## Notes on density of states near the Fermi level, volume per atom and Fermi velocity of crystals that contain nickel

This table holds the density of states near the Fermi level, volume per atom and Fermi velocity of 12 crystals that contain nickel, calculated with LDA in CP2K 2026.2. I did not calculate the mean atomic mass. It is fixed by the formula of each crystal.

```
crystal,structure,DOS within 0.2 eV of the Fermi level (states/eV per atom),volume per atom (Å³),mean atomic mass (u),mean Fermi velocity (×10⁵ m/s)
NiSi2,fluorite,0.29,12.66,38,6.6
MgNi,CsCl type,0.58,13.22,41,4.3
YNiC2,Amm2,0.32,11.47,43,3.5
CoNiSi2,P4/mmm,0.52,10.37,43,4.2
Al2NiCu,P4/mmm,0.22,11.81,44,9.0
AlNi3,Cu3Au type,0.94,10.50,51,2.3
TiZnNi2,Heusler,0.75,11.75,58,3.5
ScNi2Sb,Heusler,0.47,14.20,71,3.7
CoNiAsI,P3m1,0.86,19.33,80,3.1
InNi2Ag,Heusler,0.57,13.71,85,5.6
NiSb,NiAs type,0.52,16.57,90,5.9
CoNiSbI,P3m1,0.78,21.33,92,2.4
```

On the whole, the density of states near the Fermi level is lower where the Fermi velocity is higher. InNi2Ag and YNiC2 go against this. InNi2Ag has the higher Fermi velocity of the two, 5.6 ×10⁵ m/s compared with 3.5 ×10⁵ m/s, but its density of states near the Fermi level, 0.57 states/eV per atom, is higher than the 0.32 states/eV per atom of YNiC2.

I see the same break in the pattern for MgNi compared with ScNi2Sb. MgNi has a higher Fermi velocity, 4.3 ×10⁵ m/s to 3.7 ×10⁵ m/s, while its density of states near the Fermi level (0.58 states/eV per atom) is higher than that of ScNi2Sb (0.47 states/eV per atom). Of all entries, Al2NiCu comes out with the highest Fermi velocity (9.0 ×10⁵ m/s). The lowest Fermi velocity is that of AlNi3, at 2.3 ×10⁵ m/s. Taking only the 3 crystals that contain cobalt, I get a mean Fermi velocity of 3.2 ×10⁵ m/s, against 4.9 ×10⁵ m/s for all other entries.